For 8 crystals of space group Cm, the longitudinal speed of sound, transverse speed of sound and minimum optical phonon frequency were computed with SevenNet-0 using SevenNet, and the results are given in the table.

```
crystal     longitudinal speed of sound (km/s)  transverse speed of sound (km/s)  min. optical phonon at Γ (cm⁻¹)
Mg3In2GeO8                                6.41                              3.26                             86.2
Ti2Al3Cu                                  5.78                              2.48                            104.3
Si7Ge4C                                   5.76                              2.99                             59.2
AlGa3S6                                   5.23                              2.65                             54.5
Ga6SbAsP4                                 4.77                              2.47                             50.5
Ba3Al2SnO8                                4.69                              2.84                             63.4
ZnGaAgSe3                                 3.59                              1.65                             35.8
CaMg2CdTe4                                3.45                              1.49                             28.9
```

In most cases, a crystal with a higher longitudinal speed of sound than another also has the higher minimum optical phonon frequency of the two. Against this tendency, the minimum optical phonon frequency of AlGa3S6 is lower than that of Ba3Al2SnO8, 54.5 cm⁻¹ as opposed to 63.4 cm⁻¹, even though AlGa3S6 has the higher longitudinal speed of sound of the two (5.23 km/s as opposed to 4.69 km/s).